### Crystals of space group P-43m: band gaps

The table lists the band gaps of 11 crystals of space group P-43m, as calculated with PBE0@PBE in GPAW. The crystal structures were relaxed beforehand with PBEsol. The column of mean atomic masses is taken from the formulas and does not stem from the calculations.

| crystal | band gap (eV) | mean atomic mass (u) |
|---|---|---|
| Ba4Cl5F3 | 7.6 | 65.3 |
| Cs4SnS4 | 4.2 | 86.5 |
| Rb4SnS4 | 3.9 | 65.4 |
| MgZn3O4 | 3.9 | 35.6 |
| Mg3CdSe4 | 3.7 | 62.7 |
| Be4TeSe3 | 3.4 | 50.1 |
| Be4TeS3 | 3.2 | 32.5 |
| SiGe3C4 | 3.1 | 36.8 |
| Tl4SnS4 | 2.3 | 118.3 |
| Ga3AlAs4 | 2.2 | 67.0 |
| AlIn3N4 | 2.1 | 53.4 |

Within this set of crystals, the band gap shows no evident dependence on the mean atomic mass.